Computed band gaps for crystals that contain indium

For 16 crystals that contain indium we calculated the band gaps with SCAN, using GPAW 26.7.0. The results are collected in the table below. Structural relaxation had been performed separately, using PBEsol, before the properties were calculated. The mean atomic mass is not a calculated quantity but follows directly from the chemical formula.

```
crystal            band gap (eV)  mean atomic mass (u)
AlInO3 (R3)                  3.0                    38
Li2ScInO4 (P-3m1)            2.8                    30
Li4VInO6 (Cm)                2.8                    24
In2Ge2O7 (C2/m)              2.6                    44
GaIn3O6 (R3)                 1.9                    51
AlIn2P3 (I-4m2)              1.8                    58
AlIn3P4 (Amm2)               1.5                    62
Al3Ga3In2N8 (Pm)             1.5                    39
ScAl2InN4 (P4mm)             1.0                    34
AlIn4SbAs2P2 (C2)            0.7                    82
Al2InSbAs2 (P3m1)            0.7                    73
InSe (Pnnm)                  0.6                    97
Ga2In4As3P3 (Cm)             0.6                    76
In2AsP (Pmn2_1)              0.4                    84
AlInSbP (Pm)                 0.0                    74
Lu2InPd2 (P4/mbm)            0.0                   136
```

Crystals with a higher mean atomic mass generally have a smaller band gap. The comparison of GaIn3O6 with ScAl2InN4 runs counter to this trend. Although GaIn3O6 has the higher mean atomic mass of the two (51 u against 34 u), its band gap is larger (1.9 eV against 1.0 eV). The 5 crystals that contain oxygen have a mean band gap of 2.6 eV, compared with 0.8 eV for the remainder. These calculations cannot establish whether every crystal considered here can actually be synthesised. Some are known only as hypothetical structures.